Calculated values of minimum direct gaps are tabulated for 16 crystals of four elements. The method is HSE06 and the program VASP. Before these calculations, the structures were relaxed with PBEsol. The mean atomic mass is not a calculated result. It follows from the formula.

```
crystal      structure  mean atomic mass (u)  minimum direct gap (eV)
AlGaCO          P6_3mc                  31.2                      1.8
LaScSi2O7           C2                  32.0                      6.8
Sr2CaTi3O9      P4/mmm                  33.5                      3.8
YScGa2O6        P2_1/c                  36.9                      4.0
Mg3ZnSe2S2        P3m1                  45.0                      3.2
ScCuW2O8            P2                  50.3                      1.8
BaTi2PbO6         I4mm                  53.6                      3.5
Rb2ScAgCl6      P4/mmm                  53.6                      3.7
MgCd3SeS3         P3m1                  67.1                      2.1
LaCuSeO         P4/nmm                  74.4                      2.7
Ga3In2As4P         R3m                  76.9                      0.8
AlIn2Sb2P           Cm                  88.5                      1.1
Ga2In2SbAs3         Pm                  89.5                      0.3
TiZnGaIr         F-43m                  93.8                      1.2
KTlPb2I6        P4/mmm                 141.9                      2.0
HgPbTeSe           R3m                 153.6                      1.0
```

The extremes of minimum direct gap are LaScSi2O7 with 6.8 eV and Ga2In2SbAs3 with 0.3 eV. Where the minimum direct gap is larger, the mean atomic mass is mostly lower.

Rb2ScAgCl6 and AlGaCO go against this: Rb2ScAgCl6 has the larger minimum direct gap (3.7 eV against 1.8 eV), yet its mean atomic mass is higher (53.6 u against 31.2 u). The 3 crystals that contain indium have a mean minimum direct gap of 0.7 eV. The others average 2.9 eV.